The table below lists the minimum direct gap and ionisation energy of 13 sheets that contain tungsten, as calculated with HSE06 in VASP. Prior to these calculations, each crystal structure was relaxed with PBE+D3(BJ).

```
crystal,form,minimum direct gap (eV),ionisation energy (eV)
W2TeSe3,2 layers,1.76,4.8
WMoTe4,single layer,1.65,5.1
WMoTe2Se2,single layer,1.79,5.2
WMoSe4,2 layers,1.87,5.4
WSe2,single layer,2.15,5.5
WS2,3 layers,2.35,5.5
WMoS4,3 layers,2.14,5.6
W3MoS8,single layer,2.46,6.2
WS3,single layer,1.68,6.2
WMo2S6,single layer,2.21,6.2
WMo3S8,single layer,2.40,6.3
Cu2WS4,4 layers,2.38,6.4
WMoO4,3 layers,2.29,6.9
```

Of the crystals listed, W3MoS8 has the largest minimum direct gap (2.46 eV), while WMoTe4 has the smallest minimum direct gap (1.65 eV). Crystals with a larger minimum direct gap are generally found to have a higher ionisation energy as well, although the trend is not followed in every case. Exceptions do occur. For W3MoS8, a minimum direct gap of 2.46 eV is found together with an ionisation energy of 6.2 eV, and for WMoO4, a minimum direct gap of 2.29 eV together with an ionisation energy of 6.9 eV. Thus W3MoS8 has the larger minimum direct gap, but its ionisation energy is lower. A further exception is given by WSe2 and WS3: WSe2 has the larger minimum direct gap (2.15 eV against 1.68 eV), yet its ionisation energy of 5.5 eV is lower than the 6.2 eV found for WS3.